# Table of volume per atom, degree of spin polarisation near the Fermi level and net spin moment per atom for crystals that contain carbon

For 6 crystals that contain carbon, the volume per atom, degree of spin polarisation near the Fermi level and net spin moment per atom were calculated with PBE, using VASP. The results are given in the table below.

| crystal | structure | volume per atom (Å³) | degree of spin polarisation (%) | net moment per atom (μB) |
|---|---|---|---|---|
| Fe4C | P-43m | 11.3 | 62.73 | 1.7 |
| Mn3Zn2Cr3C2 | P4mm | 11.6 | 23.37 | 1.1 |
| Mn3Zn2Cr3C2 | P-4m2 | 11.6 | 19.56 | 1.1 |
| SrFeCO2 | P4/mmm | 12.0 | 2.82 | 0.3 |
| PrCu3C2 | P6/mmm | 12.1 | 71.13 | 0.4 |
| VInSnC | P3m1 | 20.2 | 38.48 | 0.2 |

Among these crystals, the volume per atom of VInSnC is the largest, at 20.2 Å³. That of Fe4C is the smallest, at 11.3 Å³. Crystals with a larger net spin moment per atom tend to have a smaller volume per atom. An exception is found in PrCu3C2 and SrFeCO2: although the net spin moment per atom of PrCu3C2 is larger (0.4 μB against 0.3 μB), its volume per atom is larger than that of SrFeCO2 (12.1 Å³ against 12.0 Å³).

It should be noted that PBE tends to overestimate volumes slightly, which makes the densities slightly too low.